**Surface energy and mean nearest-neighbour distance across films with (110) faces that contain silver**

Here we give calculated surface energy and mean nearest-neighbour distance for 13 films with (110) faces that contain silver. All values come from PET-OMat-S runs in UPET.

```
crystal         crystal structure    film  surface energy (J/m²)  mean nearest-neighbour distance (Å)
In2AgSn(110)               P4/mmm   4.7 Å                    0.4                                3.025
YInAg(110)                   I4mm  12.4 Å                    0.7                                3.001
MgTiTlAg(110)               F-43m   9.6 Å                    0.7                                2.854
TiAg(110)                  P4/nmm   8.1 Å                    1.5                                2.808
ScAlAg2(110)              Heusler   4.6 Å                    1.1                                2.791
LiAg(110)               CsCl type  11.2 Å                    0.6                                2.712
Sc5NiAg4(110)              P4/mmm   4.6 Å                    1.0                                2.706
Al2AgPd(110)              Heusler   6.6 Å                    0.8                                2.680
Li2AgGe(110)              Heusler   4.4 Å                    0.5                                2.667
TiCu2AgW(110)                I4mm   7.7 Å                    1.6                                2.614
Al2CoAg(110)               P4/mmm   8.1 Å                    1.3                                2.519
Al2NiAgRu(110)               I4mm   6.3 Å                    1.6                                2.516
Co2Ag(110)                 I4/mmm   3.8 Å                    1.6                                2.404
```

Crystals with a larger mean nearest-neighbour distance tend to have a lower surface energy. Compare TiAg(110) and Li2AgGe(110): TiAg(110) has the larger mean nearest-neighbour distance, 2.808 Å against 2.667 Å, yet its surface energy of 1.5 J/m² is higher than the 0.5 J/m² found for Li2AgGe(110). In this set, the mean nearest-neighbour distance is largest for In2AgSn(110) (3.025 Å) and smallest for Co2Ag(110) (2.404 Å).